Silicon-doped crystals: computed change in volume per atom and distance to the site's neighbours

Listed below are the change in volume per atom and distance to the site's neighbours of 11 silicon-doped crystals. The values were calculated with UPET 0.3.1 at the PET-MAD-S 1.6 level.

| crystal | crystal structure | defect | change in volume (%) | mean distance to neighbours (Å) |
|---|---|---|---|---|
| Sr2AsH | P4/mmm | Si-doped, −1% biaxial strain in the (001) plane, cell of 32 atoms | -0.6 | 3.26 |
| GaCoCuAs | Pmn2_1 | Si-doped, cell of 32 atoms | -0.5 | 2.50 |
| SrPd2Ge2 | I4/mmm | Si-doped, cell of 25 atoms | -0.7 | 2.46 |
| Ga3In3SbAs5 | Pm | Si-doped, cell of 24 atoms | -0.1 | 2.45 |
| GaSb | zinc blende | Si-doped, cell of 32 atoms | -1.9 | 2.42 |
| Ga3SbAsP | P3m1 | Si-doped, cell of 24 atoms | -2.6 | 2.37 |
| Ga4In2As3P3 | P1 | Si-doped, cell of 36 atoms | -1.5 | 2.36 |
| Ga3AsPN | P3m1 | Si-doped, cell of 24 atoms | 0.6 | 2.32 |
| ScAlN2 | C2/m | Si-doped, +1% biaxial strain in the (001) plane, cell of 32 atoms | 0.5 | 2.05 |
| Al3GaO6 | Cm | Si-doped, cell of 30 atoms | -0.7 | 1.83 |
| AlGaIn2N4 | I-4 | Si-doped, cell of 32 atoms | -3.3 | 1.82 |

The upper end of the distance to the site's neighbours range is occupied by Si-doped Sr2AsH (3.26 Å) and the lower end by Si-doped AlGaIn2N4 (1.82 Å). No clear relation between change in volume per atom and distance to the site's neighbours is apparent in this set. The 3 crystals that contain aluminium show a mean distance to the site's neighbours of 1.90 Å, compared with 2.52 Å for the remaining ones.